Crystals that contain carbon and their calculated densities

For 14 crystals that contain carbon, the densities listed here were obtained from calculations with MACE-MPA-0, carried out in MACE 0.3.16. Unlike the other columns, the mean atomic mass requires no calculation, being fixed by the formula. Whether each of these crystals can actually be prepared is not established by such calculations. Some are known only as theoretical structures.

| crystal | density (g/cm³) | mean atomic mass (u) |
|---|---|---|
| SiGeCO6 (P2) | 3.08 | 23 |
| Ge2CO6 (C222) | 3.49 | 28 |
| Si2GeC5 (Cm) | 4.04 | 24 |
| SiGeC (Imm2) | 4.40 | 38 |
| Ti4CN (C2/m) | 4.60 | 36 |
| TiCr3Al2C2 (P3m1) | 4.99 | 35 |
| Nb4VC5 (R-3m) | 7.31 | 48 |
| Hf3V3C4 (P3m1) | 9.26 | 74 |
| TiWC (R3m) | 10.66 | 81 |
| TaNbCN (Pm) | 11.02 | 75 |
| SrYIr4C4 (F222) | 11.60 | 99 |
| Hf3C2 (R-3m) | 12.35 | 112 |
| Hf7TaC5 (Cm) | 12.79 | 115 |
| Ta3NbC2 (P3m1) | 13.17 | 110 |

The density ranges from 3.08 g/cm³ for SiGeCO6 to 13.17 g/cm³ for Ta3NbC2. The mean atomic mass generally increases with the density. Where the density is higher, the mean atomic mass is for the most part higher too. Compare TiCr3Al2C2 and SiGeC: the density is higher for TiCr3Al2C2 (4.99 g/cm³ against 4.40 g/cm³), whereas the mean atomic mass of TiCr3Al2C2 is lower (35 u against 38 u). This does not follow the tendency. The volume per atom of SiGeC is 14.2 Å³, while that of TiCr3Al2C2 is 11.7 Å³. This difference accounts for the lower density of SiGeC, even though its atoms are heavier. Of the crystals listed, 4 contain germanium. Their mean density is 3.75 g/cm³, compared with 9.78 g/cm³ for the others.